# Computed formation energy and degree of spin polarisation near the Fermi level for crystals of space group P4mm that contain ruthenium

The following table holds formation energy and degree of spin polarisation near the Fermi level of 7 crystals of space group P4mm that contain ruthenium, as computed with PBE in Quantum ESPRESSO.

| crystal | formation energy (eV/atom) | degree of spin polarisation (%) |
|---|---|---|
| MnCoPtRu | 0.01 | 16 |
| TiTaCoRu | -0.39 | 24 |
| Al2AgPtRu2 | -0.26 | 11 |
| Al2CoPtRu2 | -0.38 | 18 |
| Al2CuPtRu2 | -0.33 | 2 |
| MnNi3Pt3Ru | -0.05 | 14 |
| NaRu2BiO6 | -1.03 | 8 |

The degree of spin polarisation near the Fermi level does not follow the formation energy in any clear way here. For the formation energy, MnCoPtRu leads the table with 0.01 eV/atom, and NaRu2BiO6 comes last with -1.03 eV/atom.